This table lists 16 crystals that contain silicon together with their band gap, Debye temperature and volume per atom, each computed with r2SCAN+rVV10 as implemented in the unnamed code.

```
crystal	band gap (eV)	elastic Debye temperature (K)	volume per atom (Å³)
Ba2SiN2Cl2 (C2/m)	3.127	209	25.83
Sr2SiN2Cl2 (C2/m)	3.135	272	22.38
MgSiAs2 (I-42d)	1.447	345	23.20
BaSr3Si8 (R32)	0.000	368	23.64
MgSiAsP (I2_12_12_1)	1.482	401	21.91
SiGe3 (P-4m2)	0.566	420	21.85
SiPbO3 (Cmcm)	0.855	453	11.02
BaMg4Si3 (P4/mmm)	0.000	470	22.65
SiGe (Imm2)	0.701	475	21.19
SiGe (wurtzite)	0.610	477	21.14
MgSiP2 (I-42d)	1.540	486	20.73
Y2Si2O7 (C2/m)	5.371	554	12.94
Y2Si2O7 (P2_1/m)	5.929	558	12.72
Y2Si2O7 (P2_1/c)	5.556	570	12.80
ZrSi3O8 (Cmmm)	3.518	941	8.96
MgSiO3 (R3c)	6.505	1023	8.32
```

The highest Debye temperature in the table belongs to MgSiO3 (1023 K), and the lowest to Ba2SiN2Cl2 (209 K). On the whole, the data show an inverse tendency, with a lower Debye temperature mostly found alongside a larger volume per atom.

One exception is MgSiP2 relative to SiPbO3. The volume per atom is 20.73 Å³ for MgSiP2 and 11.02 Å³ for SiPbO3, but the Debye temperature of MgSiP2, 486 K, is higher than the 453 K of SiPbO3. Likewise, BaSr3Si8 exceeds Sr2SiN2Cl2 in volume per atom, with a larger value of 23.64 Å³ against 22.38 Å³, whilst its Debye temperature of 368 K is higher than the 272 K obtained for Sr2SiN2Cl2. A mean Debye temperature of 683 K is obtained for the 6 crystals that contain oxygen, as opposed to 392 K for the rest of the set.

Calculations of this sort leave open whether every crystal here can be made, and some remain purely theoretical.